The 11 crystals of space group C2/m in this table are compared by Young's modulus, density of states near the Fermi level and density. The calculations used PBE and were run in the unnamed code.

```
crystal    Young's modulus (GPa)  DOS within 0.2 eV of the Fermi level (states/eV per atom)  density (g/cm³)
BaCa5                       18.9                                                       1.29            2.064
SrCa5                       19.5                                                       1.28            1.806
Hf2V2WMo                   148.7                                                       1.16           11.854
Zr2V2WMo                   134.7                                                       1.15            8.905
TiNbMo2                    150.7                                                       1.13            8.422
W2Mo5                      333.1                                                       0.58           12.652
In2Ni3Bi2                   70.2                                                       0.52            9.694
K2SiPbTe4                   27.1                                                       0.52            4.987
WMo3N4                     563.9                                                       0.46           10.846
Cu3AuSn4                    80.1                                                       0.34            8.748
TaWSi2Ge2                  342.8                                                       0.26           10.409
```

Of the crystals listed, WMo3N4 has the highest Young's modulus, 563.9 GPa, and BaCa5 has the lowest, 18.9 GPa. There is a general tendency for the density to be higher where the Young's modulus is higher. Compare TiNbMo2 (Young's modulus 150.7 GPa, density 8.422 g/cm³) with In2Ni3Bi2 (Young's modulus 70.2 GPa, density 9.694 g/cm³). The Young's modulus is higher for TiNbMo2, but the density is lower, contrary to the tendency. Among the 5 crystals that contain tungsten, the Young's modulus averages 304.6 GPa, and among the others it averages 61.1 GPa.